For 9 crystals of space group Pbca, the density and volume per atom were determined by calculation. The method was PBE and the code was the unnamed code. The mean atomic mass is not a calculated quantity but follows directly from the chemical formula.

| crystal | density (g/cm³) | volume per atom (Å³) | mean atomic mass (u) |
|---|---|---|---|
| TiO2 | 4.027 | 10.98 | 27 |
| WSe3 | 5.232 | 33.39 | 105 |
| CdP | 5.402 | 22.04 | 72 |
| CdAs | 6.284 | 24.75 | 94 |
| CdSb | 6.421 | 30.28 | 117 |
| WO3 | 6.738 | 14.28 | 58 |
| PdSe2 | 7.130 | 20.52 | 88 |
| HfO2 | 9.853 | 11.82 | 70 |
| TaO2 | 10.799 | 10.92 | 71 |

The volume per atom is largest for WSe3, at 33.39 Å³, and smallest for TaO2, at 10.92 Å³. On the whole, the data show a positive tendency, with a larger volume per atom mostly found alongside a higher mean atomic mass. Comparing TaO2 with WO3 illustrates a departure from the trend. With a mean atomic mass of 71 u against 58 u, TaO2 might be expected to follow the pattern, yet its volume per atom of 10.92 Å³ is smaller than the 14.28 Å³ found for WO3. The mean volume per atom is 12.00 Å³ for the 4 crystals that contain oxygen and 26.20 Å³ for all others.